# Table of surface energy and mean nearest-neighbour distance for films with (10-10) faces that contain silver

The table lists the surface energy and mean nearest-neighbour distance of 8 films with (10-10) faces that contain silver, calculated with EAM in LAMMPS.

```
crystal         crystal structure   film  surface energy (J/m²)  mean nearest-neighbour distance (Å)
Ag2Pd7(10-10)               P-31m  8.3 Å                  1.531                               2.6875
CoAg(10-10)                  R-3m  3.9 Å                  1.371                               2.5389
NiCu2Ag(10-10)              P-3m1  6.9 Å                  1.219                               2.5328
Cu2Ag(10-10)                P-3m1  7.0 Å                  1.142                               2.5431
AlAg(10-10)                  R-3m  5.9 Å                  1.113                               2.7729
Ag2Au7(10-10)               P-31m  8.6 Å                  1.066                               2.7483
AgAu(10-10)                  R-3m  5.1 Å                  1.047                               2.7199
Ag(10-10)                     hcp  7.4 Å                  0.658                               2.8506
```

The mean nearest-neighbour distance ranges from 2.5328 Å for NiCu2Ag(10-10) to 2.8506 Å for Ag(10-10). The surface energy and the mean nearest-neighbour distance tend to move in opposite directions across the table. The tendency does not hold for Ag2Pd7(10-10) and NiCu2Ag(10-10). Although Ag2Pd7(10-10) has a larger mean nearest-neighbour distance (2.6875 Å, against 2.5328 Å for NiCu2Ag(10-10)), its surface energy of 1.531 J/m² is higher than the 1.219 J/m² of NiCu2Ag(10-10). Likewise, AlAg(10-10) has a larger mean nearest-neighbour distance than AgAu(10-10) (2.7729 Å and 2.7199 Å respectively), although its surface energy, 1.113 J/m², is higher than the 1.047 J/m² found for AgAu(10-10).